### Bulk modulus, formation energy and Young's modulus across a set of crystals that contain tin

In UPET, with PET-OMAD-S, the bulk modulus, formation energy and Young's modulus were calculated for 11 crystals that contain tin, and the table reports the results. Mean atomic masses in the table follow directly from the formulas and are not results of the calculations.

```
crystal            bulk modulus (GPa)  mean atomic mass (u)  formation energy (eV/atom)  Young's modulus (GPa)
Si5Ge4SnC2 (Pm)                    75                  47.8                       0.226                  92.87
Si4Ge6SnPb (C222)                  63                  72.8                       0.105                  75.01
ZnSnAs2 (Ama2)                     57                  83.5                      -0.134                  72.96
In2CdSnAs3P (Cc)                   55                  89.6                      -0.131                  64.96
Li4Au2SnPb (R3m)                   58                  93.5                      -0.481                  50.19
CdSnAs2 (I-42d)                    54                  95.2                      -0.087                  64.01
Ge2SnTe2Se (P3m1)                  40                  99.7                      -0.208                  62.89
Nb6SnSb (Pm-3)                    160                  99.7                      -0.277                 178.83
Cu2AuPdSn2 (Cmmm)                 112                 111.3                      -0.204                  68.30
Cu2AuSn3 (C2/m)                    86                 113.4                      -0.114                  81.04
In2AuSn2 (I4/mmm)                  54                 132.8                      -0.052                  28.02
```

- The bulk modulus and the Young's modulus tend to rise together: crystals with a higher bulk modulus mostly show a higher Young's modulus.
- Compare Li4Au2SnPb and In2CdSnAs3P. Although the bulk modulus of Li4Au2SnPb is higher (58 GPa against 55 GPa), its Young's modulus (50.19 GPa) is lower than the 64.96 GPa of In2CdSnAs3P.
- Among these crystals, Nb6SnSb has the highest Young's modulus, at 178.83 GPa, while In2AuSn2 has the lowest, at 28.02 GPa.